The table below lists the band gap, mean nearest-neighbour distance, formation energy and density of 17 crystals of three elements, all calculated with r2SCAN in VASP 6.6.1.

| crystal | structure | band gap (eV) | mean nearest-neighbour distance (Å) | formation energy (eV/atom) | density (g/cm³) |
|---|---|---|---|---|---|
| KNaBr2 | P-3m1 | 4.90 | 3.0847 | -1.95 | 2.98 |
| NaMgSb | P4/nmm | 1.49 | 2.9894 | -0.66 | 3.42 |
| YMgPt | P-62m | 0.00 | 2.8387 | -1.04 | 8.05 |
| ThSeO | P4/nmm | 1.23 | 2.6477 | -3.26 | 9.42 |
| Mn4Al5Co | P4/mmm | 0.00 | 2.5725 | -0.37 | 5.29 |
| AlCuRu2 | Heusler | 0.00 | 2.5654 | -0.10 | 9.35 |
| GePb2C | P-4m2 | 0.00 | 2.4797 | 0.98 | 8.19 |
| Sr2OF2 | Cmmm | 3.28 | 2.4697 | -3.48 | 4.49 |
| Pd2SiGe | P2_1/c | 0.00 | 2.4598 | -0.47 | 8.41 |
| W2GeC | P6_3/mmc | 0.00 | 2.2750 | 0.19 | 14.06 |
| Zr4HfN5 | R-3m | 0.00 | 2.2732 | -1.99 | 8.52 |
| Ti3GeC2 | P6_3/mmc | 0.00 | 2.2173 | -0.99 | 5.40 |
| KNbO3 | cubic perovskite | 1.93 | 2.1635 | -2.82 | 4.68 |
| SiGeS4 | I-4 | 2.80 | 2.1478 | -0.59 | 2.73 |
| Ca2PbO4 | I4/mmm | 1.92 | 2.1210 | -2.13 | 5.49 |
| TaVO5 | Cmcm | 1.35 | 1.8101 | -2.65 | 4.66 |
| Ge2SiN4 | P2_1/m | 3.43 | 1.7741 | -0.57 | 4.66 |

At the top of the range for mean nearest-neighbour distance stood KNaBr2 with 3.0847 Å, and at the bottom stood Ge2SiN4 with 1.7741 Å. Comparing the mean nearest-neighbour distance with the band gap gave no clear pattern for this set.